The table below lists the Young's modulus and elastic constant C12 of 10 crystals that contain magnesium, as calculated with SevenNet-l3i5+D3(BJ) in SevenNet 0.13.0.

```json
[
  {"crystal": "Mg4Ti2SiGeO12 (R3)", "Young's modulus (GPa)": 227.4, "C12 (GPa)": 154.95},
  {"crystal": "MgScGaO4 (R3m)", "Young's modulus (GPa)": 166.2, "C12 (GPa)": 126.98},
  {"crystal": "MgZn3CdO5 (R3m)", "Young's modulus (GPa)": 86.7, "C12 (GPa)": 99.15},
  {"crystal": "MgCd4O5 (R3m)", "Young's modulus (GPa)": 53.6, "C12 (GPa)": 83.19},
  {"crystal": "BaMgTeSe (R3m)", "Young's modulus (GPa)": 47.9, "C12 (GPa)": 36.82},
  {"crystal": "MgZnSe2 (P3m1)", "Young's modulus (GPa)": 41.2, "C12 (GPa)": 44.87},
  {"crystal": "MgCdS2 (I-42d)", "Young's modulus (GPa)": 41.0, "C12 (GPa)": 51.87},
  {"crystal": "MgCdSe2 (I-42d)", "Young's modulus (GPa)": 39.9, "C12 (GPa)": 42.50},
  {"crystal": "MgSn2PbO4 (I4mm)", "Young's modulus (GPa)": 39.4, "C12 (GPa)": 1.70},
  {"crystal": "MgCdTe2 (I-42d)", "Young's modulus (GPa)": 30.0, "C12 (GPa)": 35.01}
]
```

As a rule, those crystals whose elastic constant C12 is higher also have a Young's modulus that is higher. Not every crystal fits. MgCdS2 has a higher elastic constant C12 than BaMgTeSe (51.87 GPa against 36.82 GPa), but a lower Young's modulus (41.0 GPa against 47.9 GPa). The 5 crystals that contain oxygen have a mean elastic constant C12 of 93.19 GPa, compared with 42.21 GPa for the others.